**Calculated minimum optical phonon frequency, volume per atom, maximum zone-centre phonon frequency without LO shift and density of crystals that contain carbon**

This table gathers calculated values of the minimum optical phonon frequency, volume per atom, maximum zone-centre phonon frequency without LO shift and density for 8 crystals that contain carbon. All of them come from PBEsol calculations run in SIESTA.

\begin{tabular}{lrrrrr}
\hline
crystal & structure & min. optical phonon at Γ (cm⁻¹) & volume per atom (Å³) & max. phonon at Γ, no LO shift (cm⁻¹) & density (g/cm³) \\
\hline
Lu3InC & Pm-3m & 85 & 21.016 & 387 & 10.30 \\
Lu3TlC & Pm-3m & 79 & 20.967 & 392 & 11.74 \\
NbCd2C2 & Imm2 & 61 & 18.568 & 677 & 6.11 \\
ZrSiC2 & P-4m2 & 221 & 13.261 & 727 & 4.49 \\
Hf2CN & P4/mmm & 158 & 11.846 & 554 & 13.42 \\
Al2CO & P-4m2 & 298 & 11.235 & 806 & 3.03 \\
Ge3C5 & P-43m & 224 & 10.297 & 830 & 5.60 \\
Ti2CN & P4/mmm & 299 & 9.643 & 619 & 5.24 \\
\hline
\end{tabular}

In general, a higher density goes along with a lower maximum zone-centre phonon frequency without LO shift in these crystals, with some exceptions. A counterexample appears with Hf2CN and Lu3InC: with 13.42 g/cm³ against 10.30 g/cm³, Hf2CN has the higher density, and still its maximum zone-centre phonon frequency without LO shift is higher, at 554 cm⁻¹ compared with 387 cm⁻¹. The highest density in this set belongs to Hf2CN (13.42 g/cm³), and the lowest density belongs to Al2CO (3.03 g/cm³).